The table lists the lattice parameter a and density of 9 crystals of space group P-3m1 that contain germanium, calculated with r2SCAN in GPAW. The mean atomic mass is not a calculated result but follows directly from the chemical formula.

\begin{tabular}{lrrr}
\hline
crystal & mean atomic mass (u) & a (Å) & density (g/cm³) \\
\hline
GeSn2Te3 & 115.5 & 4.3968 & 6.33 \\
Ge2PbSe3 & 98.2 & 4.0822 & 6.68 \\
GeSn & 95.7 & 4.3075 & 5.50 \\
Ge3Te2Se & 92.0 & 4.1333 & 6.14 \\
GeSn2Se3 & 91.2 & 4.1401 & 5.99 \\
Ru2SiGe & 75.7 & 4.1913 & 9.63 \\
GeSn2S3 & 67.7 & 4.0001 & 4.94 \\
SiGe5 & 65.2 & 3.9699 & 4.84 \\
Si5Ge & 35.5 & 3.8782 & 2.86 \\
\hline
\end{tabular}

The lattice parameter a ranges from 3.8782 Å for Si5Ge to 4.3968 Å for GeSn2Te3. The lattice parameter a tends to increase with the mean atomic mass: crystals whose mean atomic mass is higher mostly have a larger lattice parameter a. Although the mean atomic mass of Ge2PbSe3 (98.2 u) is higher than that of Ru2SiGe (75.7 u), the lattice parameter a of Ge2PbSe3 (4.0822 Å) is smaller than that of Ru2SiGe (4.1913 Å). Along GeSn2S3 4.0001 Å, GeSn2Se3 4.1401 Å, GeSn2Te3 4.3968 Å, where only one element changes, going down its group, the lattice parameter a increases monotonically. The 3 crystals that contain silicon have a mean lattice parameter a of 4.0131 Å, compared with 4.1767 Å for the others.